The density of states near the Fermi level and work function given here for 7 films with (110) faces that contain silver are results of HSE06 calculations run in the unnamed code. All crystal structures had previously been relaxed using r2SCAN.

| crystal | crystal structure | film | DOS within 0.2 eV of the Fermi level (states/eV per atom) | work function (eV) |
|---|---|---|---|---|
| Ag8Au(110) | I4/mmm | 18.2 Å | 0.22 | 4.13 |
| TiAlAg2(110) | P4/mmm | 8.4 Å | 0.39 | 4.19 |
| Ag4TeSe5(110) | I4/m | 12.3 Å | 0.42 | 5.10 |
| ZrAg5(110) | P4/mmm | 8.3 Å | 0.49 | 3.82 |
| Sc5NiAg4(110) | P4/mmm | 4.6 Å | 0.76 | 3.38 |
| Ti4Al5Ag(110) | P4/mmm | 4.0 Å | 0.79 | 3.86 |
| Zr4AgAu(110) | P4/mmm | 6.9 Å | 1.03 | 3.74 |

Among these crystals, the work function is largest for Ag4TeSe5(110) (5.10 eV) and smallest for Sc5NiAg4(110) (3.38 eV). A higher density of states near the Fermi level mostly goes with a smaller work function in this table. Ag4TeSe5(110) and Ag8Au(110) are one exception to this tendency: Ag4TeSe5(110) has the higher density of states near the Fermi level (0.42 states/eV per atom against 0.22 states/eV per atom), yet its work function is larger (5.10 eV against 4.13 eV).